The table below lists the density, mean nearest-neighbour distance and formation energy of 7 crystals that contain titanium, as calculated with PET-OMAD-S in UPET. No calculation is needed for the mean atomic mass, which is determined by the formula of each crystal.

| crystal | structure | mean atomic mass (u) | density (g/cm³) | mean nearest-neighbour distance (Å) | formation energy (eV/atom) |
|---|---|---|---|---|---|
| TiHgPd2 | Heusler | 115.32 | 11.993 | 2.7476 | -0.4369 |
| TiNbSiGe | Pmmm | 60.37 | 6.453 | 2.5777 | -0.4489 |
| TiMoSi2Ge2 | C2 | 57.54 | 6.682 | 2.5503 | -0.4686 |
| Ti6C5 | C2/m | 31.57 | 4.824 | 2.0674 | -0.9392 |
| TiNbN2 | P4/mmm | 42.20 | 7.028 | 2.1486 | -1.5605 |
| HfTi2CN2 | P3m1 | 52.37 | 8.484 | 2.1477 | -1.6309 |
| Lu3TiN4 | Pm-3m | 78.60 | 11.064 | 2.2764 | -1.6394 |

At one end of the range lies TiHgPd2, whose mean nearest-neighbour distance of 2.7476 Å is the largest in the table. At the other end lies Ti6C5, with 2.0674 Å. On the whole, a larger mean nearest-neighbour distance is accompanied by a higher mean atomic mass, though some exceptions occur. An exception to this is found in TiNbSiGe and Lu3TiN4. The mean nearest-neighbour distance of TiNbSiGe is larger (2.5777 Å against 2.2764 Å), yet its mean atomic mass is lower, at 60.37 u compared with 78.60 u.